For 11 films with (001) faces that contain oxygen, the electron affinity, band gap and surface energy given here were computed with LDA, using VASP.

```
crystal       crystal structure    film  electron affinity (eV)  band gap (eV)  surface energy (J/m²)
WPbO4(001)               I4_1/a   8.7 Å                     4.3            2.7                   0.46
Ba2SnO4(001)             I4/mmm  13.2 Å                     1.4            2.7                   0.62
BaCO3(001)                 Pnma  17.7 Å                     0.7            3.7                   0.65
Ta2O5(001)                 C2/m  10.3 Å                     4.6            2.0                   1.12
MgO(001)              rock salt   8.3 Å                     1.8            3.7                   1.17
TiO2(001)                rutile   5.8 Å                     4.4            2.7                   1.38
Ga2O3(001)                 C2/m  11.2 Å                     5.8            1.3                   1.46
MgTi2O5(001)               Cmcm  14.8 Å                     4.1            2.2                   1.55
TaNO(001)                P2_1/c  10.1 Å                     5.5            1.7                   2.15
SiO2(001)              P4_32_12   8.6 Å                     4.5            3.6                   2.29
AlGaO3(001)                C2/m  16.5 Å                     5.5            1.6                   2.40
```

On the whole, the band gap runs against the electron affinity. Where the electron affinity is larger, the band gap is usually smaller. Compare SiO2(001) with MgTi2O5(001). The former has the larger electron affinity, 4.5 eV against 4.1 eV, but its band gap is larger, 3.6 eV against 2.2 eV.